For 17 crystals that contain bismuth, volume per atom and formation energy were computed with MACE-MPA-0, using MACE 0.3.16, and are collected below. Unlike the other columns, the mean atomic mass was not obtained from the calculations. It follows from the formula.

| crystal | volume per atom (Å³) | formation energy (eV/atom) | mean atomic mass (u) |
|---|---|---|---|
| SnBi4 (I4/mmm) | 31.19 | 0.09 | 190.93 |
| DyBi (CsCl type) | 29.51 | -0.60 | 185.74 |
| BiSb (R3m) | 34.75 | -0.01 | 165.37 |
| AuPdBi4Sb4 (C222) | 28.21 | -0.03 | 162.63 |
| CsNaCd8Bi6 (Pmmm) | 33.03 | -0.09 | 144.32 |
| Ni2AuBi (F-43m) | 17.17 | 0.31 | 130.83 |
| GaInBiI (P6_3mc) | 38.52 | -0.12 | 130.11 |
| GaNi2Bi (Pmn2_1) | 16.25 | -0.13 | 99.02 |
| Y3BiSe4 (Pm-3m) | 25.51 | -1.31 | 98.95 |
| LaBi2BrO4 (P4/mmm) | 19.02 | -2.13 | 87.60 |
| Ca8Bi4SO (Cmmm) | 29.66 | -1.37 | 86.04 |
| Li8Ag4Bi3Sb (P-43m) | 19.42 | -0.39 | 77.23 |
| ScGaBi2O6 (R-3) | 13.39 | -2.06 | 62.86 |
| Na6BiAs (P4/mmm) | 25.58 | -0.35 | 52.73 |
| LiZr2BiO6 (P4/mmm) | 14.38 | -2.52 | 49.44 |
| KTi2BiO6 (I-42m) | 11.98 | -2.52 | 43.98 |
| KTi2BiO6 (Amm2) | 12.71 | -2.59 | 43.98 |

Crystals with a higher mean atomic mass tend to have a larger volume per atom as well, though not in every case. Not every pair follows the tendency. The mean atomic mass of DyBi is higher than that of GaInBiI (185.74 u versus 130.11 u), while its volume per atom of 29.51 Å³ is smaller than the 38.52 Å³ of GaInBiI. GaInBiI has the largest volume per atom of the set, 38.52 Å³, while the smallest volume per atom is that of KTi2BiO6 (I-42m), 11.98 Å³. Caveat: calculations of this kind say nothing about whether each of these crystals can be made. Some exist only on paper.